Crystals that contain scandium: band gap, density and formation energy

This table gives 10 crystals that contain scandium with their band gap, density and formation energy, calculated in SIESTA 5.4.2 with RPBE.

```
crystal,structure,band gap (eV),density (g/cm³),formation energy (eV/atom)
LaSc2BiO6,R32,1.8,6.392,-2.8054
ScAlN2,R3m,3.0,3.231,-1.4480
ScAlN2,Pna2_1,3.1,3.301,-1.5369
Lu2ScTl9,P-3m1,0.0,11.017,-0.0323
Lu2ScGa9,P-3m1,0.0,7.347,-0.4549
CsScWMoO8,P3m1,3.6,3.620,-2.4758
ScGaO3,R3m,1.9,4.392,-2.3659
Sc3Al2N5,C2/m,0.7,4.066,-1.5551
ScGeSbS4,I-4m2,0.0,3.730,-0.6891
Sc2GeTe4,Cccm,0.4,5.157,-0.8070
```

Band gap tends to be smaller where density is higher. One exception: the density of LaSc2BiO6 is higher than that of ScGeSbS4, 6.392 g/cm³ against 3.730 g/cm³, yet its band gap, 1.8 eV, is larger than 0.0 eV.

CsScWMoO8 is another exception: its density is higher than that of ScAlN2 (R3m) (3.620 g/cm³ against 3.231 g/cm³), yet its band gap is larger (3.6 eV against 3.0 eV). The density of Lu2ScTl9, 11.017 g/cm³, is the highest in the table. That of ScAlN2 (R3m), 3.231 g/cm³, is the lowest. These results do not tell whether every crystal here can be made, and some exist only on paper.